Calculated values of band gap and lattice parameter a for 9 crystals of space group R3 are collected in the table. All calculations used vdW-DF-cx and were run in SIESTA.

| crystal | band gap (eV) | a (Å) |
|---|---|---|
| Co4SiGe3 | 0.00 | 6.4655 |
| TiGa3O6 | 0.00 | 5.1112 |
| InCuSn2O6 | 0.00 | 5.4974 |
| TiAl3O6 | 0.00 | 4.9070 |
| GaIn3S6 | 0.16 | 6.5440 |
| AlGaIn2O6 | 1.88 | 5.2639 |
| Li2TiWO6 | 2.82 | 5.0968 |
| Li2HfWO6 | 3.03 | 5.1990 |
| Li2ZrWO6 | 3.08 | 5.2102 |

Knowing the band gap of a crystal in this set says little about its lattice parameter a.

Calculations of this kind do not show whether all of these crystals can be made, and some of them exist only on paper.